Calculated volume per atom and formation energy for crystals that contain indium

For 16 crystals that contain indium, I calculated the volume per atom and formation energy with PBE in CP2K 2026.2, and the results are in the table below.

```
crystal       structure  volume per atom (Å³)  formation energy (eV/atom)
Al2In3Sb4As         R3m                 32.78                     -0.1502
TiInN2           P4/mmm                 11.60                     -0.4172
GaInBiI          P6_3mc                 38.30                     -0.1357
In2SbAs             R3m                 33.24                     -0.1480
InRh2Ge3           Fmm2                 17.36                     -0.2548
GaIn              I-4m2                 24.56                      0.0903
In4SbAsP2         I-42m                 29.84                     -0.2061
Ti4AlInC2         P-6m2                 14.59                     -0.7371
AlGaInAs3          P3m1                 25.75                     -0.3387
In8CuAg3           C222                 22.86                     -0.0287
Al2In5Sb7           R3m                 34.94                     -0.1235
Y2InN3           I4/mmm                 14.41                     -1.0883
AlIn3N4             R3m                 14.85                     -0.1965
Ga2InBSb4          P3m1                 28.88                      0.1561
Lu3InN4          P4/mmm                 13.51                     -1.3091
Ga2In2SbAsP2       Pmm2                 26.76                     -0.2291
```

In terms of formation energy, the range runs from -1.3091 eV/atom for Lu3InN4 up to 0.1561 eV/atom for Ga2InBSb4. Crystals with a higher formation energy mostly have a larger volume per atom as well, though not in every case. GaIn doesn't follow this. Its formation energy is higher than that of Al2In3Sb4As (0.0903 eV/atom against -0.1502 eV/atom), yet its volume per atom, 24.56 Å³, is smaller than the 32.78 Å³ of Al2In3Sb4As. On average, the formation energy is -0.7528 eV/atom for the 4 crystals that contain nitrogen and -0.1755 eV/atom for the others. Keep in mind that some of these crystals exist only on paper, and the calculations say nothing about whether each one can be made.